Crystals of space group R-3 that contain oxygen: maximum atomic spin moment, density and volume per atom

In this section I turn to 9 crystals of space group R-3 that contain oxygen. Their maximum atomic spin moment, density and volume per atom, as listed below, come from calculations with PBEsol that I carried out in VASP 6.6.1. Unlike the other columns, the mean atomic mass requires no calculation of the kind described here, since it is fixed by the formula.

```
crystal     max. spin moment of an atom (μB)  density (g/cm³)  volume per atom (Å³)  mean atomic mass (u)
BaNi2Bi2O8                               0.6            6.387                16.013                  61.6
La2ScTiO6                                0.6            6.168                12.562                  46.7
BaV2Ni2O8                                1.3            5.055                12.245                  37.3
CaLa2FeO6                                1.7            6.181                12.620                  47.0
La2MnZnO6                                2.7            7.073                11.601                  49.4
CaNd2FeO6                                2.8            6.452                12.363                  48.0
Ba2NdSbO6                                2.8            6.802                15.543                  63.7
NbMnB2O6                                 4.4            4.473                 9.855                  26.5
MnFeC2O6                                 4.4            3.959                 9.681                  23.1
```

The highest density in the table belongs to La2MnZnO6 and the lowest to MnFeC2O6. On the whole, crystals with a higher mean atomic mass also have a higher density, although the rule is not without exceptions. A counterexample: BaNi2Bi2O8 (mean atomic mass 61.6 u, density 6.387 g/cm³) and La2MnZnO6 (mean atomic mass 49.4 u, density 7.073 g/cm³). The mean atomic mass of BaNi2Bi2O8 is higher, yet its density is lower. I attribute the lower density of BaNi2Bi2O8 to the room its atoms take up alone: 16.013 Å³ per atom, against 11.601 Å³ in La2MnZnO6. This outweighs the greater mean atomic mass of BaNi2Bi2O8. Among the crystals that contain manganese, of which there are 3, the density averages 5.168 g/cm³, while among the rest it averages 6.174 g/cm³.